We start from a table of 9 point defects in crystals that contain arsenic. For each one it gives the maximum shift of a host atom and outward shift of the neighbours, as calculated with PBEsol in VASP 6.6.1.

| crystal | crystal structure | defect | max. shift of a host atom (Å) | mean outward shift of neighbours (Å) |
|---|---|---|---|---|
| Ga3B4As7 | R3m | Ga vacancy (site 1 of 3), cell of 41 atoms | 0.434 | -0.36 |
| In4SbAs2P | R3m | P vacancy, cell of 31 atoms | 0.828 | -0.24 |
| Al2InAsP2 | P3m1 | As vacancy, cell of 23 atoms | 0.418 | -0.22 |
| RbZn4As3 | P4/mmm | As vacancy (4-fold site), cell of 31 atoms | 0.198 | -0.19 |
| Nb2AsP | Imm2 | Nb vacancy (next to 2 As and 4 P), −0.75% biaxial strain in the (001) plane, cell of 35 atoms | 0.113 | -0.04 |
| In7As2P5 | Imm2 | As-on-In antisite (site 4 of 4), cell of 28 atoms | 0.043 | -0.02 |
| Ga2In4As3P3 | Cm | Ga-on-As antisite (next to 3 Ga and 1 In), cell of 24 atoms | 0.086 | 0.00 |
| AlGa2As3 | P3m1 | Ga-on-As antisite (next to 1 Al and 3 Ga), +3% biaxial strain in the (0001) plane, cell of 24 atoms | 0.062 | 0.01 |
| GaAs | zinc blende | As-on-Ga antisite, cell of 32 atoms | 0.132 | 0.13 |

Of the crystals in the table, the P vacancy in In4SbAs2P has the largest maximum shift of a host atom, 0.828 Å, and the As-on-In antisite in In7As2P5 the smallest, 0.043 Å. Here the maximum shift of a host atom and the outward shift of the neighbours tend to move in opposite directions. Not every pair follows this. Although the As-on-Ga antisite in GaAs has a larger maximum shift of a host atom than the As-on-In antisite in In7As2P5 (0.132 Å against 0.043 Å), its outward shift of the neighbours is larger (0.13 Å against -0.02 Å).